Below are 10 crystals that contain tungsten. The columns give their mean nearest-neighbour distance, elastic constant C13, elastic constant C12 and Young's modulus. These values come from PET-OMat-S calculations in UPET 0.3.1.

```
crystal           mean nearest-neighbour distance (Å)  C13 (GPa)  C12 (GPa)  Young's modulus (GPa)
W2SiN (P4/mmm)                                   2.35      95.46      305.2                  149.4
Zr2WN3 (P-3m1)                                   2.24     222.37      214.7                  262.9
Hf2WC3 (I4/mmm)                                  2.23     103.49      183.0                  435.1
HfTa4W2C7 (R3m)                                  2.22     209.61      181.7                  461.8
WMoB (P3m1)                                      2.17     183.36      156.4                  320.7
RuW (P4/mmm)                                     2.75     234.32      134.7                  326.7
ZrHf2WN4 (P-3m1)                                 2.26     195.60      131.3                  322.4
WTeO2 (P4/mmm)                                   2.15      19.34       42.0                  139.3
WSeO2 (P4/mmm)                                   2.07      19.88       31.6                  220.3
CrW2O9 (P4/mmm)                                  1.91      -7.08       19.8                  259.6
```

RuW has the largest mean nearest-neighbour distance in the table, at 2.75 Å. CrW2O9 has the smallest, at 1.91 Å. Crystals with a larger mean nearest-neighbour distance mostly have a higher elastic constant C13 as well. This is a tendency, not a strict rule. W2SiN and HfTa4W2C7 go against this tendency. W2SiN has the larger mean nearest-neighbour distance, 2.35 Å against 2.22 Å. Yet its elastic constant C13 is lower, 95.46 GPa against 209.61 GPa. Hf2WC3 and HfTa4W2C7 have nearly the same mean nearest-neighbour distance, 2.23 Å and 2.22 Å. Their elastic constant C13 differs clearly, 103.49 GPa against 209.61 GPa.